The following table holds calculated values. It gives the density, mean nearest-neighbour distance and formation energy for 10 crystals of space group Amm2. The calculations used r2SCAN in VASP. Unlike the other columns, the mean atomic mass does not come from the calculations. It is read off the formula.

```
crystal     mean atomic mass (u)  density (g/cm³)  mean nearest-neighbour distance (Å)  formation energy (eV/atom)
BaCaZrNbO6                    46              5.5                               2.1560                     -3.3241
ScZr3B2C4                     39              5.4                               1.8047                     -0.7901
YNiC2                         43              5.9                               1.8254                     -0.5067
TiNbAl4                       41              4.3                               2.7128                     -0.4471
TaNb5C6                       60              8.6                               2.2669                     -0.2677
Mn5FeSi2                      48              6.4                               2.5216                     -0.1734
ZrW3Si8                       72              8.2                               2.5159                     -0.0540
Zn3Ag5                        92              9.5                               2.7882                     -0.0153
MgSnSeC                       58              4.6                               2.2789                      0.0095
Si5Sn3                        62              4.1                               2.4737                      0.1645
```

The formation energy ranges from -3.3241 eV/atom for BaCaZrNbO6 to 0.1645 eV/atom for Si5Sn3. Crystals with a higher mean atomic mass mostly have a higher formation energy as well. BaCaZrNbO6 and TiNbAl4 form an exception. BaCaZrNbO6 has the higher mean atomic mass of the two, with 46 u against 41 u. Its formation energy, however, is lower, with -3.3241 eV/atom against -0.4471 eV/atom. The tendency also fails for ZrW3Si8 and MgSnSeC. Here ZrW3Si8 has a higher mean atomic mass (72 u versus 58 u). Its formation energy, however, is lower (-0.0540 eV/atom versus 0.0095 eV/atom). 3 crystals in the table contain zirconium. Their mean formation energy is -1.3894 eV/atom. The mean for the other crystals is -0.1766 eV/atom.

Whether each of these crystals can be made is not shown by these calculations. Some have so far existed only on paper.